Listed here are in-plane Young's modulus, electron affinity and ionisation energy for 6 single layers that contain sulfur. They were obtained from calculations with the unnamed code at the r2SCAN+SOC level.

\begin{tabular}{lrrr}
\hline
crystal & in-plane Young's modulus (N/m) & electron affinity (eV) & ionisation energy (eV) \\
\hline
Cu2SO4 & 34.9 & 3.03 & 5.4 \\
ZrS2 & 78.9 & 5.23 & 6.8 \\
WSeS & 135.6 & 3.89 & 5.3 \\
WS2 & 148.0 & 4.05 & 5.7 \\
PtS2 & 90.6 & 4.58 & 6.6 \\
Au2SO4 & 30.3 & 3.87 & 5.9 \\
\hline
\end{tabular}

- A larger electron affinity mostly goes with a higher ionisation energy in this set.
- A counterexample is WSeS against Cu2SO4: its electron affinity is larger (3.89 eV against 3.03 eV), but its ionisation energy of 5.3 eV is lower than the 5.4 eV of Cu2SO4.
- Of the crystals listed, ZrS2 has the highest ionisation energy, at 6.8 eV, and WSeS the lowest, at 5.3 eV.